### Point defects in crystals that contain silicon, calculated change in volume per atom and distance to the site's neighbours

Listed are 13 point defects in crystals that contain silicon with their change in volume per atom and distance to the site's neighbours, as calculated with PBE in CP2K.

```
crystal    crystal structure                                                             defect  change in volume (%)  mean distance to neighbours (Å)
SiGe                    Imm2  As-doped, −1% biaxial strain in the (001) plane, cell of 32 atoms                   0.3                             2.47
Ni3PdSi4                  Pm                                                           6.25% In                   2.3                             2.66
Ni7Si4                 P-6m2                                                             25% Ga                   2.8                             2.51
SiGe2Sn                P-4m2                                                           12.5% Ga                   0.5                             2.52
NbSi2BiO8              I-4m2                                          B-doped, cell of 36 atoms                  -0.1                             1.72
Si3Ge2                  C2/m                                                           16.7% Co                 -12.3                             2.39
Cd4SiSnO8              F-43m                                                           12.5% In                   0.7                             2.27
Si3N4                  I-43d                                                            6.25% O                   1.0                             1.84
SiGeN2O                 P2_1                                                              25% S                  17.0                             2.34
PdPtSi2               Pmc2_1                  12.5% As, +2.4% biaxial strain in the (010) plane                   1.4                             2.71
HfPtSi          half-Heusler                                                             25% Co                  -3.5                             2.52
V3Si                P4_2/mmc                  16.7% Ta, +1.5% biaxial strain in the (001) plane                   3.0                             2.78
HfSiS                 P4/nmm  Zr-doped, −1% biaxial strain in the (001) plane, cell of 24 atoms                   0.3                             2.73
```

The distance to the site's neighbours is largest for V3Si with 16.7% Ta, at 2.78 Å, and smallest for B-doped NbSi2BiO8, at 1.72 Å. No clear link between the change in volume per atom and the distance to the site's neighbours appears here. Of the crystals listed, 3 contain oxygen. Their mean distance to the site's neighbours is 2.11 Å, compared with 2.51 Å for the others.